**Table of density and mean nearest-neighbour distance for crystals of space group Pm-3m**

The table below lists the density and mean nearest-neighbour distance of 15 crystals of space group Pm-3m, as I calculated them with optB88-vdW in SIESTA 5.4.2. I did not calculate the mean atomic mass. It follows directly from the formula of each crystal.

```
crystal	density (g/cm³)	mean atomic mass (u)	mean nearest-neighbour distance (Å)
Li8S3O	1.7	13.97	2.29
Li8SO3	1.8	11.30	2.13
K3NaF4	2.5	27.03	2.61
KNa3F4	2.6	23.01	2.45
Si	2.7	28.09	2.57
S	3.0	32.06	2.62
Na4Br3Cl	3.0	45.89	2.95
Ni3RuSi8	4.9	41.82	2.39
NiRu3Si8	5.3	48.88	2.39
Zn3SnO	6.9	66.17	2.33
Y4Bi3Sb	7.4	138.04	3.14
Cd3SnO	7.5	94.39	2.55
ZnCd3O4	7.7	58.33	2.33
Ta3MoC4	12.8	85.86	2.23
Ta3WC4	14.5	96.84	2.23
```

The mean atomic mass tends to grow with the density, with some exceptions. I note Ta3MoC4 and Y4Bi3Sb as one departure from the rule. The density of Ta3MoC4 (12.8 g/cm³) is higher than that of Y4Bi3Sb (7.4 g/cm³), and still its mean atomic mass, 85.86 u, is lower than 138.04 u.

Because the atoms of Y4Bi3Sb occupy 30.95 Å³ each and those of Ta3MoC4 occupy 11.10 Å³, Y4Bi3Sb ends up less dense, even with the larger mean atomic mass. Averaged over the 3 crystals that contain sulfur, the density is 2.2 g/cm³. For the rest it is 6.5 g/cm³.